Results for point defects in crystals that contain niobium: substitution energy, change in volume per atom and distance to the site's neighbours

The table lists 18 point defects in crystals that contain niobium with their substitution energy, change in volume per atom and distance to the site's neighbours. All values were calculated with PET-MAD-S 1.6 in UPET.

| crystal | crystal structure | defect | substitution energy (eV) | change in volume (%) | mean distance to neighbours (Å) |
|---|---|---|---|---|---|
| TaNbC2 | P-6m2 | Zr-doped, cell of 32 atoms | -0.42 | 0.890 | 2.2208 |
| Nb3Al8 | C2/m | Zn-doped, cell of 33 atoms | 0.46 | -0.163 | 2.8179 |
| Ta2NbC3 | P-3m1 | Ti-doped, cell of 24 atoms | -0.96 | -0.959 | 2.2111 |
| TiTa2NbC4 | R3m | Zr-doped, cell of 32 atoms | 0.22 | 1.615 | 2.2761 |
| Ta2Nb2AsP3 | C2 | Ti-doped, cell of 32 atoms | -0.72 | -0.210 | 2.5427 |
| Ta2NbN3 | P-6 | W-doped, cell of 36 atoms | 1.57 | -0.445 | 2.0016 |
| K2NbSbO6 | P4/mmm | W-doped, cell of 40 atoms | 1.83 | -0.147 | 1.9285 |
| Nb2GaC | P6_3/mmc | B-doped, cell of 32 atoms | 0.28 | 0.502 | 2.2122 |
| BaCaNb2O6 | P4mm | Sr-doped, cell of 40 atoms | -0.61 | 0.107 | 2.7727 |
| HfNb3Al2C2 | P3m1 | Sc-doped, cell of 32 atoms | -0.22 | 0.718 | 2.2674 |
| HfTa2Nb3N6 | Amm2 | Zr-doped, cell of 24 atoms | -1.33 | 0.895 | 2.2660 |
| NbSiAs | P4/nmm | Bi-doped, cell of 24 atoms | 1.61 | 2.557 | 2.9504 |
| NbB2 | P6/mmm | V-doped, cell of 54 atoms | 0.20 | -0.912 | 2.4136 |
| TaNb3C4 | P-6m2 | Hf-doped, cell of 32 atoms | -0.59 | 0.692 | 2.2037 |
| NbNiSi | half-Heusler | Hf-doped, cell of 24 atoms | -1.39 | 0.608 | 2.4695 |
| TaNbRu2 | P4/mmm | Hf-doped, cell of 32 atoms | -0.66 | 0.306 | 2.7150 |
| NbS | NiAs type | N-doped, cell of 36 atoms | 0.66 | -1.088 | 2.2775 |
| Ti4Nb3Al9 | P4/mmm | Zr-doped, cell of 32 atoms | -0.12 | 1.189 | 2.9002 |

At the top of the range in substitution energy is W-doped K2NbSbO6, with 1.83 eV. At the bottom is Hf-doped NbNiSi, with -1.39 eV. No clear link between the substitution energy and the distance to the site's neighbours appears in these results.